# Crystals of space group Fdd2: density of states near the Fermi level, formation energy and mean nearest-neighbour distance

Table 1 lists the density of states near the Fermi level, formation energy and mean nearest-neighbour distance of 9 crystals of space group Fdd2, calculated at the PBEsol level with GPAW. From the formula alone, the mean atomic mass is fixed, so it is not a computed result.

| crystal | DOS within 0.2 eV of the Fermi level (states/eV per atom) | formation energy (eV/atom) | mean nearest-neighbour distance (Å) | mean atomic mass (u) |
|---|---|---|---|---|
| HfSiGe | 0.30 | -0.57 | 2.662 | 93 |
| GePbAs2 | 0.37 | 0.05 | 2.574 | 107 |
| Ba2AlPd2 | 0.69 | -0.54 | 2.833 | 103 |
| TaSiGe | 0.34 | -0.39 | 2.578 | 94 |
| TiGaSb | 0.39 | -0.43 | 2.732 | 80 |
| Hf2Al3 | 0.51 | -0.43 | 2.716 | 88 |
| TiSiGe | 0.36 | -0.57 | 2.572 | 50 |
| MoSiGe | 0.30 | -0.31 | 2.582 | 66 |
| Sr2AlPd2 | 0.54 | -0.64 | 2.775 | 83 |

The mean nearest-neighbour distance ranges from 2.572 Å for TiSiGe to 2.833 Å for Ba2AlPd2. A higher density of states near the Fermi level is, for most entries, accompanied by a larger mean nearest-neighbour distance. Exceptions do occur. GePbAs2 has a higher density of states near the Fermi level than HfSiGe (0.37 states/eV per atom against 0.30 states/eV per atom), yet its mean nearest-neighbour distance is smaller (2.574 Å against 2.662 Å).